Point defects in crystals that contain bromine: distance to the site's neighbours and maximum atomic spin moment

Here are distance to the site's neighbours and maximum atomic spin moment for 16 point defects in crystals that contain bromine. The calculations used PBEsol and were carried out in the unnamed plane-wave code.

| crystal | crystal structure | defect | mean distance to neighbours (Å) | max. spin moment of an atom (μB) |
|---|---|---|---|---|
| VBrO | – | 25% Cl, sheet | 2.38 | 1.755 |
| NiBr2 | – | Te-doped, sheet, cell of 36 atoms | 2.55 | 1.357 |
| TiBr3 | – | Ru-doped, sheet, cell of 32 atoms | 2.50 | 0.821 |
| Li6BrClO2 | P4/mmm | Ni-doped, cell of 30 atoms | 1.94 | 0.707 |
| Ac2BrClO2 | P4mm | S-doped, cell of 24 atoms | 3.59 | 0.602 |
| Rb2IBrO6 | R3m | 4.17% N | 1.91 | 0.587 |
| CdSbS2Br | C2/m | 25% Se | 2.68 | 0.421 |
| Cd2H2BrClO2 | P3m1 | 11.1% S | 2.72 | 0.403 |
| YCd2BiBr2O4 | Pm | 25% S | 2.50 | 0.370 |
| Cs2PtIBr3 | Amm2 | S-doped, cell of 28 atoms | 2.21 | 0.313 |
| KZn2BBr2O3 | R32 | As-doped, cell of 36 atoms | 2.04 | 0.221 |
| AlAuAsBr | Cc | Si-doped, cell of 32 atoms | 2.58 | 0.185 |
| K2BrClO6 | R3m | Se-doped, cell of 40 atoms | 1.68 | 0.161 |
| BiSb3Br4O4 | – | Sn-doped, sheet, cell of 24 atoms | 2.23 | 0.154 |
| Th2BrN2Cl | P2_1/m | S-doped, cell of 24 atoms | 3.47 | 0.152 |
| CsGeBr3 | R3m | Al-doped, cell of 35 atoms | 2.60 | 0.139 |

The maximum atomic spin moments and the distances to the site's neighbours in this table are not clearly related. The maximum atomic spin moment ranges from 0.139 μB for Al-doped CsGeBr3 to 1.755 μB for VBrO with 25% Cl. Compare Sn-doped BiSb3Br4O4 with S-doped Th2BrN2Cl. Their maximum atomic spin moments nearly match, at 0.154 μB and 0.152 μB. Their distances to the site's neighbours do not, at 2.23 Å and 3.47 Å.